**Computed band gaps, crystals of space group R3m that contain sulfur**

For 6 crystals of space group R3m that contain sulfur, the table shows band gaps. These are results of PBE calculations run in Quantum ESPRESSO 7.5. The column of mean atomic mass needs no calculation, only the formula.

| crystal | mean atomic mass (u) | band gap (eV) |
|---|---|---|
| Cd4TeSeS2 | 90 | 0.000 |
| Hg4TeSeS2 | 134 | 0.000 |
| Zn4TeSeS2 | 67 | 0.236 |
| Cd4SeS3 | 78 | 0.640 |
| Mg3Cd4Se5S2 | 70 | 0.874 |
| MgZn4Se2S3 | 54 | 1.434 |

Crystals with a larger band gap mostly have a lower mean atomic mass. Not every pair follows the tendency. Cd4SeS3 has a larger band gap than Zn4TeSeS2 (0.640 eV and 0.236 eV), but its mean atomic mass is higher (78 u and 67 u). The 3 crystals that contain tellurium have a mean band gap of 0.079 eV. The others average 0.983 eV.